## Computed density of states near the Fermi level, lattice parameter a, formation energy and density for a set of crystals of space group Imm2 that contain silicon

We compute the density of states near the Fermi level, lattice parameter a, formation energy and density of 11 crystals of space group Imm2 that contain silicon with r2SCAN, using GPAW 26.7.0, and collect the results in the table below.

| crystal | DOS within 0.2 eV of the Fermi level (states/eV per atom) | a (Å) | formation energy (eV/atom) | density (g/cm³) |
|---|---|---|---|---|
| Hf2SiC | 0.68 | 3.115 | −0.318 | 11.26 |
| SiPb2 | 0.16 | 4.501 | 0.323 | 7.34 |
| NbWMoSi6 | 0.24 | 3.225 | −0.396 | 7.22 |
| NiPdPtSi6 | 0.27 | 3.959 | −0.276 | 6.46 |
| CoNiPtSi6 | 0.14 | 3.853 | −0.402 | 6.43 |
| Si2Ge2PbC | 0.02 | 3.869 | 0.279 | 5.85 |
| CoNiRuSi6 | 0.31 | 3.786 | −0.360 | 5.30 |
| CoNiPdSi6 | 0.14 | 3.837 | −0.314 | 5.27 |
| Si3GeSn2 | 0.04 | 4.104 | 0.122 | 4.37 |
| Si5GeC4 | 0.07 | 3.166 | −0.004 | 3.61 |
| Si2C | 0.12 | 3.219 | 0.081 | 2.91 |

A higher density mostly goes with a higher density of states near the Fermi level in this set. Compared with CoNiRuSi6, SiPb2 has a higher density (7.34 g/cm³ against 5.30 g/cm³), yet a lower density of states near the Fermi level (0.16 states/eV per atom against 0.31 states/eV per atom), contrary to the trend.

These calculations do not show whether all of these crystals can be made, and some of them exist only on paper.